# Computed band gaps of crystals that contain scandium

Calculations with PBEsol in SIESTA gave the band gaps of 9 crystals that contain scandium, which are listed in the table. Before these calculations, all structures were relaxed with r2SCAN. Unlike the other columns, the mean atomic mass came directly from the formula of each crystal.

| crystal | band gap (eV) | mean atomic mass (u) |
|---|---|---|
| CaSc2FeO6 (R-3) | 0.00 | 28.18 |
| YSc4N5 (I4/m) | 0.00 | 33.88 |
| YScAlInN4 (Cm) | 1.32 | 41.46 |
| ScTaO4 (P2/c) | 4.00 | 48.32 |
| YScIn2N4 (P3m1) | 0.84 | 52.44 |
| ScZn2Ge2 (I4/mmm) | 0.00 | 64.20 |
| ScNbPb2O6 (Pmm2) | 2.30 | 64.83 |
| ScTaSnAs (Pmmn) | 0.00 | 104.88 |
| Sc2Au2GeSn (P-4m2) | 0.20 | 112.53 |

- A close match in mean atomic mass (64.20 u for ScZn2Ge2, 64.83 u for ScNbPb2O6) did not carry over to the band gap, which was 0.00 eV and 2.30 eV respectively.
- Across these crystals, the mean atomic mass and the band gap varied without any clear relation to each other.
- The mean band gap was 2.10 eV for the 3 crystals that contain oxygen and 0.39 eV for the rest.